Calculated degree of spin polarisation near the Fermi level and maximum atomic spin moment for crystals that contain titanium

The following 10 crystals that contain titanium were calculated with PBEsol in FLEUR, and the table reports their degree of spin polarisation near the Fermi level and maximum atomic spin moment. The mean atomic mass requires no calculation beyond the chemical formula of each crystal.

\begin{tabular}{lrrr}
\hline
crystal & mean atomic mass (u) & degree of spin polarisation (\%) & max. spin moment of an atom (μB) \\
\hline
LiTiTe2 (P-3m1) & 77.50 & 14 & 0.3 \\
TiAl5AgMo (P4/mmm) & 48.32 & 3 & 0.5 \\
Ti3AlCo4 (Im-3m) & 50.79 & 26 & 0.6 \\
Ti3Sn (Fm-3m) & 65.58 & 29 & 0.8 \\
Sr2TiCoO6 (P4/mmm) & 37.80 & 88 & 1.2 \\
Ti4FeCoIr2 (R-3m) & 86.34 & 46 & 1.2 \\
ZrTiCr2N4 (Pmm2) & 37.39 & 53 & 2.1 \\
Ti3Fe5 (Im-3m) & 52.85 & 40 & 2.4 \\
TiFe3O6 (R3) & 31.14 & 90 & 3.6 \\
SrEuTi2O6 (I-42m) & 43.13 & 87 & 6.5 \\
\hline
\end{tabular}

In general, the maximum atomic spin moment rises with the degree of spin polarisation near the Fermi level, though not in every case. One departure concerns Sr2TiCoO6 and Ti3Fe5. The degree of spin polarisation near the Fermi level is 88 % for Sr2TiCoO6 and 40 % for Ti3Fe5, while the maximum atomic spin moment is 1.2 μB and 2.4 μB respectively, so the maximum atomic spin moment of Sr2TiCoO6 is smaller despite the higher degree of spin polarisation near the Fermi level. Sr2TiCoO6 and SrEuTi2O6 have nearly the same degree of spin polarisation near the Fermi level (88 % and 87 %) but clearly different maximum atomic spin moments (1.2 μB and 6.5 μB). For the 3 entries that contain oxygen, the maximum atomic spin moment averages 3.8 μB. The corresponding mean for the other entries is 1.1 μB. The maximum atomic spin moments range from 0.3 μB for LiTiTe2 to 6.5 μB for SrEuTi2O6.